Calculated density, formation energy and volume per atom for 14 crystals of three elements follow. Method: PBE, program: VASP 6.6.1. The mass column is derived from the formula alone.

```
crystal   structure  density (g/cm³)  formation energy (eV/atom)  mean atomic mass (u)  volume per atom (Å³)
Zr2TiSi     Heusler              5.7                       -0.22                  64.6                 18.69
ZnCd3O4       Pm-3m              7.5                       -1.02                  58.3                 12.95
TiNi4W         C2/m             10.4                       -0.26                  77.7                 12.42
ZnPbS2          R3m              5.2                       -0.51                  84.2                 27.05
Al3FeCo4     P4/mmm              6.7                       -0.45                  46.6                 11.56
Hf3Ge4Sn       P3m1              7.3                        0.17                 118.1                 26.80
LaAl3Cu        I4mm              4.8                       -0.49                  56.7                 19.80
Hf2InC     P6_3/mmc             11.3                       -0.75                 121.0                 17.80
W5Mo3N8          Cm             13.4                       -0.29                  82.4                 10.22
HfSnS4          I-4              3.7                       -0.76                  70.9                 31.46
Ge4TeS3       Pm-3m              4.8                       -0.08                  64.3                 22.17
TiSiO4        P-6m2              1.9                       -2.92                  23.3                 20.90
Al2Cu2Ag        R3m              6.5                       -0.06                  57.8                 14.70
RuMoSi        P-62m              8.8                       -0.34                  75.0                 14.20
```

Volume per atom ranges from 10.22 Å³ for W5Mo3N8 to 31.46 Å³ for HfSnS4. As a rule, the volume per atom is smaller in crystals whose density is higher.

The tendency does not hold for Hf2InC and Al3FeCo4. Despite a higher density (11.3 g/cm³ against 6.7 g/cm³), Hf2InC has a larger volume per atom, 17.80 Å³ against 11.56 Å³. Why Hf2InC is denser than Al3FeCo4 even with its larger volume per atom: its atoms weigh 121.0 u on average, those of Al3FeCo4 only 46.6 u. As density is mean atomic mass over volume per atom, that accounts for it. ZnPbS2 is also an exception: it has the higher density (5.2 g/cm³ against 1.9 g/cm³ for TiSiO4), yet its volume per atom is larger, at 27.05 Å³ against 20.90 Å³. Density is mean atomic mass divided by volume per atom. For ZnPbS2 the volume per atom is larger than for TiSiO4, but the mean atomic mass is higher too, 84.2 u against 23.3 u. The heavier atoms make ZnPbS2 the denser of the two. The 3 crystals that contain sulfur have a mean volume per atom of 26.89 Å³. The others average 16.37 Å³.

With PBE, volumes usually come out slightly above measured values, and densities slightly below.